A comparison of band gaps across crystals of three elements

This table summarises the band gaps of 11 crystals of three elements. The values are not measured but were calculated with HSE06@PBE in GPAW. The structures used here are those obtained from a previous relaxation with rVV10. Unlike the other quantities, the mean atomic mass is not calculated but derived from the chemical formula.

| crystal | structure | mean atomic mass (u) | band gap (eV) |
|---|---|---|---|
| MoTeS | Cm | 85.20 | 1.220 |
| Lu2Ge2O5 | P-3m1 | 63.91 | 1.625 |
| WMo3S12 | Pm | 53.53 | 1.633 |
| HgPbSe2 | P3m1 | 141.43 | 0.909 |
| WMoTe4 | P-3m1 | 131.70 | 1.113 |
| Al3BN4 | P-6m2 | 18.47 | 3.260 |
| B6PN5 | R32 | 13.82 | 2.646 |
| SnPb2I6 | P-3m1 | 143.83 | 2.516 |
| ZnPbS2 | P6_3mc | 84.17 | 1.517 |
| ZnWO4 | I4_1/a | 52.20 | 3.779 |
| AlBN2 | Pmma | 16.45 | 3.515 |

Of the crystals listed, ZnWO4 has the largest band gap, at 3.779 eV, and HgPbSe2 the smallest band gap, at 0.909 eV. Crystals with a higher mean atomic mass tend, on the whole, to have a smaller band gap.

SnPb2I6 departs from this tendency. Its mean atomic mass is higher than that of MoTeS (143.83 u against 85.20 u), yet its band gap is larger (2.516 eV against 1.220 eV). The comparison of ZnWO4 with B6PN5 likewise departs from the trend. Here ZnWO4 exhibits the higher mean atomic mass (52.20 u versus 13.82 u), yet its band gap of 3.779 eV is larger than the 2.646 eV found for B6PN5. A mean band gap of 3.140 eV is found for the 3 crystals that contain boron, as against 1.789 eV for the rest of the table.